# Comparison of band gaps across crystals of space group I-4

The table below lists the band gaps of 10 crystals of space group I-4, as calculated with PW91 in GPAW. The crystal structures had been relaxed with PBE before these calculations were made. The mean atomic mass is included for reference. It is fixed by the formula and does not come from the calculations.

```
crystal	band gap (eV)	mean atomic mass (u)
Hf2SiGeO8	4.39	49
BAsO4	4.34	25
ZrHfGe2O8	3.77	45
ScHf2TaO8	3.68	59
Li2CdSiTe4	1.68	83
SiGeSn2O8	1.31	39
AlGaIn2N4	0.89	48
ZnGaInTe4	0.87	109
ZnIn2Te4	0.81	115
ZrNbSi2O8	0.00	31
```

At one end of the range lies Hf2SiGeO8, whose band gap of 4.39 eV is the largest in the table. At the other end lies ZrNbSi2O8, with 0.00 eV. The mean atomic mass and the band gap appear to vary independently of each other in this set. A mean band gap of 3.95 eV is obtained for the 3 crystals that contain hafnium, and one of 1.41 eV for the rest.